The data set contains 7 crystals of three elements. For each, the effective electron mass, density and band gap were calculated with r2SCAN, using VASP.

| crystal | structure | electron mass (mₑ) | density (g/cm³) | band gap (eV) |
|---|---|---|---|---|
| Zr3Hf2O10 | C2/m | 0.941 | 8.1 | 3.99 |
| SrZnO2 | R-3m | 0.542 | 4.1 | 2.73 |
| CsAu3O2 | P-3m1 | 1.023 | 8.0 | 2.21 |
| Y2Mg3P4 | P-43m | 0.440 | 2.6 | 1.70 |
| ScCuF4 | R-3m | 0.604 | 4.4 | 1.06 |
| Sc3BN4 | P2_1/m | 0.534 | 3.6 | 0.90 |
| Ti5SiN8 | F-43m | 0.312 | 4.3 | 0.73 |

The band gap ranges from 0.73 eV for Ti5SiN8 to 3.99 eV for Zr3Hf2O10. In general, a larger effective electron mass is accompanied by a larger band gap, with some exceptions. The tendency does not hold for CsAu3O2 and Zr3Hf2O10. Although the effective electron mass of CsAu3O2 is larger (1.023 mₑ compared with 0.941 mₑ), its band gap, 2.21 eV, is smaller than that of Zr3Hf2O10, 3.99 eV. Averaged over the 3 crystals that contain oxygen, the band gap is 2.98 eV, while the remaining crystals average 1.10 eV.